## Point defects in crystals that contain platinum: change in volume per atom and substitution energy

For 12 point defects in crystals that contain platinum, the change in volume per atom and substitution energy listed here come from calculations with PET-MAD-S 1.6, carried out in UPET.

| crystal | crystal structure | defect | change in volume (%) | substitution energy (eV) |
|---|---|---|---|---|
| ZnAgPt2 | P4/mmm | Al-doped, cell of 32 atoms | -0.830 | -2.2 |
| PtSb2 | Pa-3 | Ga-doped, cell of 48 atoms | -0.647 | 0.3 |
| Ag3Pt | Cu3Au type | Au-doped, cell of 32 atoms | 0.128 | 0.0 |
| Pt2MoSi3 | Pmc2_1 | Sb-doped, cell of 24 atoms | 2.792 | 1.5 |
| PtN2 | Pa-3 | Cd-doped, cell of 48 atoms | 1.441 | 1.8 |
| CoPtSi2 | Pmn2_1 | Ag-doped, cell of 32 atoms | 0.567 | 2.7 |
| Al4Ni3Pt | Cmmm | Pb-doped, cell of 32 atoms | 3.511 | 4.9 |
| SrPtAs | P6_3/mmc | Ge-doped, cell of 24 atoms | 0.350 | 0.5 |
| NiPt3Si4 | Pm | Ge-doped, cell of 32 atoms | 0.555 | 0.5 |
| TiPtSi | Pnma | Al-doped, cell of 24 atoms | 0.784 | 0.3 |
| SrPt2Si | P6_222 | Ca-doped, cell of 36 atoms | -0.522 | 0.0 |
| Al3NiCuPt | R3m | Sn-doped, cell of 24 atoms | 1.767 | 0.3 |

- Of all the crystals listed, Pb-doped Al4Ni3Pt has the largest change in volume per atom, namely 3.511 %, and Al-doped ZnAgPt2 the smallest, namely -0.830 %.
- In most cases, the crystals with the larger change in volume per atom are also the ones with the higher substitution energy.
- The trend does not always hold. Sn-doped Al3NiCuPt has a larger change in volume per atom than Ag-doped CoPtSi2 (1.767 % against 0.567 %), yet its substitution energy is lower: 0.3 eV compared with 2.7 eV.
- A second exception involves Al-doped TiPtSi and Ge-doped SrPtAs: Al-doped TiPtSi has the larger change in volume per atom, 0.784 % against 0.350 %, yet its substitution energy is lower, at 0.3 eV compared with 0.5 eV for Ge-doped SrPtAs.

The defects considered here are neutral, and their energies refer to atoms exchanged with the pure elements.